## Density of states near the Fermi level, density, longitudinal speed of sound and elastic constant C44 for crystals that contain palladium

Given below: density of states near the Fermi level, density, longitudinal speed of sound and elastic constant C44 of 13 crystals that contain palladium. All values were calculated with PBEsol, using the unnamed code.

\begin{tabular}{lrrrrr}
\hline
crystal & structure & DOS within 0.2 eV of the Fermi level (states/eV per atom) & density (g/cm³) & longitudinal speed of sound (km/s) & C44 (GPa) \\
\hline
InCuPd2 & I4/mmm & 0.2 & 10.9 & 4.64 & 80.2 \\
Ni3Pd & P6\_3/mmc & 1.9 & 10.2 & 5.53 & 52.6 \\
Ta8Pd & I4/mmm & 0.7 & 16.6 & 4.35 & 83.5 \\
ScPdSi & P-62m & 0.6 & 6.2 & 6.24 & 88.9 \\
Y3Zn2Pd & P4/mmm & 0.7 & 6.5 & 4.40 & 41.9 \\
Pd4SiGe & P4/mmm & 0.3 & 9.3 & 5.00 & 42.3 \\
AlPd & R-3m & 0.3 & 7.6 & 5.55 & 59.1 \\
NiPdSn4 & P4/mmm & 0.4 & 8.4 & 3.90 & 23.2 \\
La2CuPd & P4/mmm & 1.0 & 8.0 & 3.26 & 13.0 \\
Ni3Pd & Cu3Au type & 1.6 & 10.2 & 5.87 & 133.3 \\
GaPd5P & P4/mmm & 0.1 & 10.4 & 5.31 & 72.3 \\
BaZnPdSb2 & P4/nmm & 0.3 & 7.5 & 3.70 & 36.9 \\
InAu2Pd & P3m1 & 0.4 & 14.6 & 3.40 & 43.1 \\
\hline
\end{tabular}

Longitudinal speed of sound and elastic constant C44 mostly rise together: a higher longitudinal speed of sound usually means a higher elastic constant C44. Counterexample: Ni3Pd (P6_3/mmc) and Ta8Pd. Longitudinal speed of sound: 5.53 km/s and 4.35 km/s. Elastic constant C44: 52.6 GPa and 83.5 GPa. So Ni3Pd (P6_3/mmc) has the higher longitudinal speed of sound and yet the lower elastic constant C44. A further counterexample is Y3Zn2Pd compared with InAu2Pd. Its longitudinal speed of sound is higher (4.40 km/s against 3.40 km/s), and its elastic constant C44 is nevertheless lower (41.9 GPa against 43.1 GPa). The highest elastic constant C44 belongs to Ni3Pd (Cu3Au type), at 133.3 GPa. The lowest belongs to La2CuPd, at 13.0 GPa.